Comparing density, volume per atom, maximum zone-centre phonon frequency without LO shift and minimum optical phonon frequency across crystals with the half-Heusler structure

The table gives calculated density, volume per atom, maximum zone-centre phonon frequency without LO shift and minimum optical phonon frequency for 14 crystals with the half-Heusler structure. The calculations were done in MACE 0.3.16 at the MACE-MPA-0 level.

| crystal | density (g/cm³) | volume per atom (Å³) | max. phonon at Γ, no LO shift (cm⁻¹) | min. optical phonon at Γ (cm⁻¹) |
|---|---|---|---|---|
| TiCuPt | 10.40 | 16.32 | 223.9 | 108 |
| ScPtSb | 9.27 | 21.60 | 198.1 | 145 |
| CeSeO | 6.06 | 21.46 | 209.9 | −136 |
| CeSO | 5.54 | 18.79 | 287.7 | −87 |
| NiCuPt | 11.74 | 14.96 | 233.9 | 135 |
| TiNiGe | 6.55 | 15.15 | 230.5 | 219 |
| LuAuSn | 11.13 | 24.40 | 140.8 | 116 |
| ZnAlPt | 9.07 | 17.54 | 234.1 | 165 |
| NaZnN | 4.40 | 12.88 | 368.4 | 176 |
| NiPdSi | 7.27 | 14.72 | 251.3 | 169 |
| CeTeO | 5.98 | 26.26 | 177.2 | −137 |
| VMoSi | 5.91 | 16.39 | 258.4 | 197 |
| TiCoSb | 7.45 | 16.98 | 231.9 | 198 |
| ZnAlPd | 6.27 | 17.54 | 223.8 | 161 |

Of all the crystals in the table, CeTeO has the largest volume per atom (26.26 Å³) and NaZnN the smallest (12.88 Å³). Most of the time, the crystals whose maximum zone-centre phonon frequency without LO shift is higher are the ones whose volume per atom is smaller. One case that goes against this is CeSO compared with TiNiGe. With a maximum zone-centre phonon frequency without LO shift of 287.7 cm⁻¹ against 230.5 cm⁻¹, CeSO has the higher maximum zone-centre phonon frequency without LO shift, but its volume per atom of 18.79 Å³ is larger than the 15.15 Å³ of TiNiGe. The same thing happens with ZnAlPt and TiCuPt. Even though ZnAlPt has the higher maximum zone-centre phonon frequency without LO shift, at 234.1 cm⁻¹ versus 223.9 cm⁻¹, its volume per atom is larger: 17.54 Å³ for ZnAlPt and 16.32 Å³ for TiCuPt. The volume per atom rises steadily along CeSO 18.79 Å³, CeSeO 21.46 Å³, CeTeO 26.26 Å³, where one element moves down its group of the periodic table. We split the table into the 3 crystals that contain oxygen and the others. The mean volume per atom is 22.17 Å³ for the first group and 17.13 Å³ for the second. If a frequency in the phonon table is below zero, it should be read as imaginary. This means the structure in this form is not stable.